### Crystals of space group Pm-3m that contain magnesium: lattice parameter a and density

Calculations with PBEsol in VASP supply the lattice parameter a and density of 6 crystals of space group Pm-3m that contain magnesium, and these values make up the table below. The mean atomic mass requires no calculation of the kind described above, since it is fixed by the formula.

| crystal | a (Å) | mean atomic mass (u) | density (g/cm³) |
|---|---|---|---|
| Mg3PbO | 4.37 | 59.22 | 5.882 |
| Mg3SnO | 4.34 | 41.52 | 4.217 |
| Mg | 3.00 | 24.30 | 1.499 |
| Mg3PN | 4.15 | 23.58 | 2.738 |
| Mg3SiO | 4.18 | 23.40 | 2.652 |
| Mg3SiC | 4.33 | 22.60 | 2.312 |

The lattice parameter a ranges from 3.00 Å for Mg to 4.37 Å for Mg3PbO. In most cases, the crystals whose lattice parameter a is larger are also those whose density is higher. The tendency does not hold in every case. Compare Mg3SiC and Mg3PN: the former has the larger lattice parameter a (4.33 Å against 4.15 Å), but its density is lower (2.312 g/cm³ against 2.738 g/cm³). If we separate the 3 crystals that contain oxygen from the rest, we find a mean lattice parameter a of 4.30 Å for them and of 3.83 Å for the others.